Below are calculated values of the density and lattice parameter a for 8 crystals of space group Pa-3. The method is PBEsol, and the program is VASP 6.6.1. The mean atomic mass depends only on the formula, not on the calculations.

```
crystal  density (g/cm³)  mean atomic mass (u)   a (Å)
MgF2                 3.4                    21  4.9369
SnO2                 7.5                    50  5.1167
HgSe2                7.9                   120  6.7134
RuS2                 6.3                    55  5.5794
FeS2                 5.3                    40  5.3279
CdO2                 6.4                    48  5.3114
ZnS2                 4.2                    43  5.8915
ZnO2                 5.6                    32  4.8741
```

The lattice parameter a is largest for HgSe2, with 6.7134 Å. It is smallest for ZnO2, with 4.8741 Å. The table shows a link between the two properties. A larger lattice parameter a mostly comes with a higher mean atomic mass. The tendency fails for FeS2 and SnO2. Of the two, FeS2 has the larger lattice parameter a, with 5.3279 Å against 5.1167 Å. But the mean atomic mass of FeS2 is lower: 40 u against 50 u. Among the crystals, 3 contain oxygen. Their mean lattice parameter a is 5.1007 Å, against 5.6898 Å for the rest.